The table lists the densities of states near the Fermi level of 13 crystals that contain nitrogen, calculated with r2SCAN in VASP. Before these calculations, each structure was relaxed with PBEsol. The mean atomic mass column follows directly from each formula.

```
crystal    structure  DOS within 0.2 eV of the Fermi level (states/eV per atom)  mean atomic mass (u)
LaTaZn2N4      I-4m2                                                      0.013                    63
BeSiN2         P-6m2                                                      0.068                    16
In2PN           P3m1                                                      0.100                    69
NbN            P-62m                                                      0.124                    53
ScZr2InN4       Cmmm                                                      0.228                    50
AlIn2Sb2N      I-4m2                                                      0.267                    86
ZrHfN2        P4/mmm                                                      0.290                    74
Ta2N           P-31m                                                      0.320                   125
Hf2Ti3N5      I4/mmm                                                      0.363                    57
Hf2N          rutile                                                      0.390                   124
Ti2VCN2         Imm2                                                      0.440                    31
NbCrMo2N4      P-6m2                                                      0.465                    49
NbMoN2      I4_1/amd                                                      0.573                    54
```

Of all entries, NbMoN2 has the highest density of states near the Fermi level, at 0.573 states/eV per atom, and LaTaZn2N4 the lowest, at 0.013 states/eV per atom. Sorting by density of states near the Fermi level gives no recognisable order in mean atomic mass.